Let's start with the table. It has 6 point defects in crystals that contain tin, and the distance to the site's neighbours and density of states near the Fermi level for each come from calculations with r2SCAN in the unnamed code.

```
crystal,crystal structure,defect,mean distance to neighbours (Å),DOS within 0.4 eV of the Fermi level (states/eV per atom)
Si4Ge5Sn,R3m,"Al-doped, cell of 40 atoms",2.447,0.1
Si3Ge3SnC,Pmm2,"B-doped, cell of 32 atoms",2.105,0.1
CuSn3O4,–,"6.25% As, sheet",2.284,0.2
Au5Sn,R32,"Li-doped, cell of 24 atoms",2.912,0.3
Sn,diamond,12.5% Al,2.701,0.4
Ge2Sn3,Cm,"Sb-doped, cell of 30 atoms",3.163,0.4
```

For distance to the site's neighbours, the two ends are Sb-doped Ge2Sn3 at 3.163 Å and B-doped Si3Ge3SnC at 2.105 Å. There's a tendency here. Where the distance to the site's neighbours is larger, the density of states near the Fermi level is usually higher as well. Not every crystal fits, though. Al-doped Si4Ge5Sn has a distance to the site's neighbours of 2.447 Å against 2.284 Å for CuSn3O4 with 6.25% As, but its density of states near the Fermi level, at 0.1 states/eV per atom, is lower than the 0.2 states/eV per atom of CuSn3O4 with 6.25% As.